Calculated substitution energy, change in volume per atom and maximum atomic spin moment of point defects in crystals that contain niobium

For 10 point defects in crystals that contain niobium, the table gives substitution energy, change in volume per atom and maximum atomic spin moment. The values come from PBE calculations run in the unnamed code.

```
crystal    crystal structure                      defect  substitution energy (eV)  change in volume (%)  max. spin moment of an atom (μB)
TaNbO5                P2_1/m   P-doped, cell of 28 atoms                     6.198                   3.8                               0.4
TiNbCo4                F-43m  Ru-doped, cell of 24 atoms                     0.194                   1.6                               0.5
Na2TaNbO6                 R3   N-doped, cell of 30 atoms                     5.161                   0.8                               0.5
LaNbO4                I4_1/a  Sn-doped, cell of 24 atoms                     6.592                   0.7                               0.1
Ba2NbRuO6              Fm-3m  La-doped, cell of 40 atoms                    -1.072                  -0.5                               0.5
NbCrP                   Pnma  Ni-doped, cell of 24 atoms                    -0.436                  -0.7                               1.1
TiNbSiGe                  Cm  Mn-doped, cell of 32 atoms                     1.208                  -0.7                               2.8
HfNbAl6                 C2/m  Fe-doped, cell of 24 atoms                     1.001                  -0.8                               2.4
Ti3NbSi8                  Cm  Mn-doped, cell of 24 atoms                     1.870                  -1.0                               1.9
TaNb2P3                P-6m2  Mn-doped, cell of 24 atoms                     1.922                  -1.5                               1.8
```

Mn-doped TiNbSiGe and Sn-doped LaNbO4 mark the two ends of the range in maximum atomic spin moment, with 2.8 μB and 0.1 μB. On the whole, maximum atomic spin moment runs against change in volume per atom: where the change in volume per atom is larger, the maximum atomic spin moment tends to be smaller. The trend does not hold for Mn-doped TiNbSiGe and Mn-doped TaNb2P3. Although the change in volume per atom of Mn-doped TiNbSiGe is larger (-0.7 % versus -1.5 %), its maximum atomic spin moment is larger (2.8 μB versus 1.8 μB). These are neutral defects, and their energies take the pure elements as the source and sink of atoms.